**A table of crystals of space group Cm that contain sulfur with their shear modulus, bulk modulus, band gap and effective hole mass**

The table below lists the shear modulus, bulk modulus, band gap and effective hole mass of 16 crystals of space group Cm that contain sulfur, all calculated with PBEsol in the unnamed code.

```
crystal        shear modulus (GPa)  bulk modulus (GPa)  band gap (eV)  hole mass (mₑ)
MgCd2Hg3S6                      17               59.98          0.347            0.15
ZnCd3Te2SeS                     17               50.31          0.487            0.16
ZnCd2Hg2S5                      19               63.71          0.423            0.17
Mg2CdHg3S6                      16               59.19          0.541            0.22
GaCd2AgSeS3                     19               62.91          0.748            0.31
Mg2Cd2Te3S                      14               42.02          1.102            0.31
Zn2AlAgSe3S                     25               66.57          1.228            0.33
ZnGaCuS3                        36               83.57          0.579            0.38
MgCu2SiSe3S                     26               71.60          0.992            0.39
Mg4Zn2Te3S3                     17               48.06          1.090            0.39
Zn2AlAgSeS3                     27               73.21          1.607            0.43
Na3Y3Se5S                       27               42.12          1.775            0.44
ZnCu2SiSeS3                     35               86.89          1.011            0.45
BeCu2SiSeS3                     41               91.79          1.166            0.48
Mg4Te3S                         12               38.76          1.824            0.50
CuAg2Se2C3SN3                    9               36.04          1.784            0.57
```

In most of the table, the band gap grows with the effective hole mass, so that a larger effective hole mass tends to come with a larger band gap. ZnCu2SiSeS3 and Zn2AlAgSe3S go against the tendency. Although the effective hole mass of ZnCu2SiSeS3 is larger (0.45 mₑ versus 0.33 mₑ), its band gap is smaller than that of Zn2AlAgSe3S (1.011 eV versus 1.228 eV).

The effective hole mass ranges from 0.15 mₑ for MgCd2Hg3S6 up to 0.57 mₑ for CuAg2Se2C3SN3. Averaged over the 6 crystals that contain cadmium, the effective hole mass is 0.22 mₑ, compared with 0.44 mₑ for the remaining crystals.